### Effective electron mass and effective hole mass across crystals of space group P4/mmm, computed values

The values in the table are computed ones: the effective electron mass and effective hole mass of 8 crystals of space group P4/mmm, from r2SCAN runs in GPAW 26.7.0.

| crystal | electron mass (mₑ) | hole mass (mₑ) |
|---|---|---|
| CsSnIBr2 | 0.08 | 0.054 |
| CsSnI2Cl | 0.09 | 0.050 |
| SrMgS2 | 0.23 | 0.502 |
| Ba2TiPbO6 | 0.30 | 1.280 |
| SrCa2AsBr3 | 0.43 | 0.386 |
| CaTiSO2 | 0.49 | 1.439 |
| RbN3 | 0.64 | 2.200 |
| Ba4Hf5PbO15 | 0.98 | 1.749 |

There is a tendency in the table: a larger effective hole mass mostly comes with a larger effective electron mass. Compare CsSnIBr2 with CsSnI2Cl. Although CsSnIBr2 has a larger effective hole mass (0.054 mₑ versus 0.050 mₑ), its effective electron mass is smaller (0.08 mₑ versus 0.09 mₑ). If we split the table into the 3 crystals that contain oxygen and the rest, the mean effective electron mass comes out at 0.59 mₑ and 0.29 mₑ respectively.